# Fermi velocities for a set of crystals of two elements

This table summarises the Fermi velocities of 11 crystals of two elements. The values are not measured but were calculated with LDA+SOC in GPAW. The crystal structures had been relaxed beforehand with PBE. Unlike the other quantities, the mean atomic mass is not calculated but derived from the chemical formula.

```
crystal,mean atomic mass (u),mean Fermi velocity (×10⁵ m/s)
VN (WC type),32,2.38
NbC (rock salt),52,7.93
TiC (rock salt),30,5.45
ZrC (rock salt),52,5.35
TiCu (R-3m),56,3.25
Pt3W (I4/mmm),192,3.77
TaC (rock salt),96,9.14
NbCu (R-3m),78,5.25
ZrN (rock salt),53,10.02
MoN (WC type),55,5.99
InAg (WC type),111,10.87
```

The mean atomic mass and the Fermi velocity show no discernible correlation here. The Fermi velocity ranges from 2.38 ×10⁵ m/s for VN to 10.87 ×10⁵ m/s for InAg.